### Crystals of space group Pmm2: calculated bulk modulus, Poisson's ratio and volume per atom

In the table, calculated values of the bulk modulus, Poisson's ratio and volume per atom are given for 12 crystals of space group Pmm2. The calculations were performed with the unnamed code at the PBEsol level.

| crystal | bulk modulus (GPa) | Poisson's ratio | volume per atom (Å³) |
|---|---|---|---|
| SnPbTe2 | 43.14 | 0.235 | 32.3 |
| Al5InSb6 | 51.92 | 0.275 | 30.0 |
| MgCdSeS | 54.02 | 0.363 | 25.3 |
| AlTlAsP | 63.35 | 0.289 | 24.8 |
| Al4SbAsP2 | 73.00 | 0.273 | 23.0 |
| Si7Sn | 84.31 | 0.238 | 21.6 |
| Si5Ge3 | 84.28 | 0.222 | 21.0 |
| HfTi2WO8 | 110.62 | 0.364 | 17.3 |
| TaWMo2As4 | 201.06 | 0.263 | 16.1 |
| Ti2TaMoSi4 | 172.19 | 0.358 | 14.7 |
| AlCuRu2 | 228.30 | 0.343 | 13.1 |
| Zn3CdO4 | 132.90 | 0.389 | 12.7 |

The volume per atom ranges from 12.7 Å³ for Zn3CdO4 to 32.3 Å³ for SnPbTe2. Crystals with a higher bulk modulus tend to have a smaller volume per atom. A departure from this tendency is seen for TaWMo2As4 and Zn3CdO4. Although the bulk modulus of TaWMo2As4 (201.06 GPa) is higher than that of Zn3CdO4 (132.90 GPa), its volume per atom is larger, at 16.1 Å³ against 12.7 Å³.